### Table of ionisation energy, minimum direct gap and electron affinity for films with (001) faces

For 9 films with (001) faces, ionisation energy, minimum direct gap and electron affinity were calculated with r2SCAN in VASP and are given in the table. These calculations used structures relaxed previously with PBEsol.

| crystal | crystal structure | film | ionisation energy (eV) | minimum direct gap (eV) | electron affinity (eV) |
|---|---|---|---|---|---|
| BaCl2(001) | Pnma | 4.7 Å | 8.13 | 6.51 | 1.8 |
| KCl(001) | rock salt | 12.5 Å | 6.55 | 5.81 | 0.7 |
| CsBr(001) | rock salt | 3.6 Å | 5.77 | 4.91 | 0.9 |
| AlN(001) | rock salt | 10.1 Å | 4.95 | 3.84 | 1.1 |
| BaH2(001) | Pnma | 3.9 Å | 3.91 | 3.07 | 1.0 |
| CdSb(001) | Pbca | 8.5 Å | 4.65 | 1.05 | 3.8 |
| SnO2(001) | – | 8 Å, Sn at the surface | 6.72 | 1.00 | 5.7 |
| PbS(001) | rock salt | 14.7 Å | 4.34 | 0.98 | 3.4 |
| AgF(001) | rock salt | 9.8 Å | 6.40 | 0.90 | 6.0 |

In most pairs of crystals, the one with the larger minimum direct gap had the smaller electron affinity. The comparison of BaCl2(001) with CsBr(001) ran the other way. With 6.51 eV against 4.91 eV, BaCl2(001) had the larger minimum direct gap, yet its electron affinity of 1.8 eV was larger than the 0.9 eV of CsBr(001). The minimum direct gap ranged from 0.90 eV for AgF(001) to 6.51 eV for BaCl2(001).